Below you will find band gaps of 8 crystals that contain scandium. The numbers come from G0W0@PBE calculations run in ABINIT 10.8.3. The geometries were taken as relaxed with PBE, a different method from the one used for these results. The mean atomic mass column is worked out from the formula and is not an output of the calculations.

```
crystal	structure	mean atomic mass (u)	band gap (eV)
ScTaN2F2	P-4m2	48.7	3.808
ScAlGaN3	P3m1	30.6	2.463
ScBN2	P3m1	20.9	2.811
ScGaN2	P-4m2	35.7	2.655
YScAlN3	P3m1	33.8	1.080
ScNiSb	half-Heusler	75.1	0.759
ScPtSb	half-Heusler	120.6	0.725
ScPdSb	half-Heusler	91.0	0.519
```

Sorting by mean atomic mass mostly sorts by band gap in reverse: crystals with a higher mean atomic mass generally show a smaller band gap. Compare ScTaN2F2 with ScAlGaN3: ScTaN2F2 has the higher mean atomic mass, 48.7 u against 30.6 u, and still its band gap is larger, 3.808 eV against 2.463 eV. The largest band gap in the table belongs to ScTaN2F2, at 3.808 eV, and the smallest to ScPdSb, at 0.519 eV. Going down the group in the series ScNiSb 0.759 eV, ScPdSb 0.519 eV, ScPtSb 0.725 eV, the band gap does not move in one direction all the way.